Computed work function, band gap and mean nearest-neighbour distance of films that contain oxygen

Calculations with the unnamed code at the PBEsol level supply the work function, band gap and mean nearest-neighbour distance of the 15 films that contain oxygen assembled in the table.

\begin{tabular}{lrrrrr}
\hline
crystal & crystal structure & film & work function (eV) & band gap (eV) & mean nearest-neighbour distance (Å) \\
\hline
AlAgO2(10-10) & R-3m & 5.0 Å & 5.0 & 0.0 & 1.839 \\
RuO2(110) & Pa-3 & 3.4 Å & 5.2 & 0.0 & 1.875 \\
MgZn4O5(100) & C2/m & 13.0 Å & 4.9 & 0.0 & 2.006 \\
NiCuO4(110) & Imma & 7.9 Å & 6.7 & 0.0 & 1.823 \\
Y2BiO2(101) & I4/mmm & 11.1 Å & 2.3 & 0.0 & 2.384 \\
SiGeO4(100) & C2/m & 4.4 Å & 6.5 & 0.0 & 1.749 \\
AuO(110) & P2\_1/c & 7.8 Å & 6.3 & 0.0 & 2.008 \\
CaVO3(100) & – & 8 Å, O at the surface & 3.7 & 0.0 & 1.924 \\
LiNiSO(11-20) & P3m1 & 7.5 Å & 3.5 & 0.0 & 1.929 \\
Ti6NO2(11-20) & P-31m & 5.1 Å & 3.5 & 0.0 & 1.994 \\
TiTa2NbO8(010) & Imm2 & 10.3 Å & 3.8 & 0.0 & 1.935 \\
Zr3O2(10-11) & R-3c & 13.8 Å & 2.9 & 0.0 & 2.192 \\
CuWO4(010) & P2/c & 16.6 Å & 7.4 & 0.0 & 1.852 \\
Ba2IrO4(100) & I4/mmm & 8.0 Å & 3.3 & 0.0 & 2.177 \\
VO2(101) & P4\_2/mnm & 4.8 Å & 5.1 & 0.0 & 1.768 \\
\hline
\end{tabular}

SiGeO4(100) has the smallest mean nearest-neighbour distance in the table, 1.749 Å, whereas that of Y2BiO2(101), 2.384 Å, is the largest. On the whole, the mean nearest-neighbour distance and the work function move in opposite directions: where the mean nearest-neighbour distance is larger, the work function is usually smaller. One departure from the trend concerns AuO(110) and CaVO3(100). Although the mean nearest-neighbour distance of AuO(110) is larger, at 2.008 Å compared with 1.924 Å, its work function is larger, 6.3 eV against 3.7 eV. Likewise, MgZn4O5(100) has a larger mean nearest-neighbour distance than LiNiSO(11-20), with 2.006 Å against 1.929 Å, but its work function of 4.9 eV is nonetheless larger than that of LiNiSO(11-20), which is 3.5 eV. Although the mean nearest-neighbour distances of AlAgO2(10-10) (1.839 Å) and CuWO4(010) (1.852 Å) are almost equal, their work functions differ markedly, at 5.0 eV and 7.4 eV.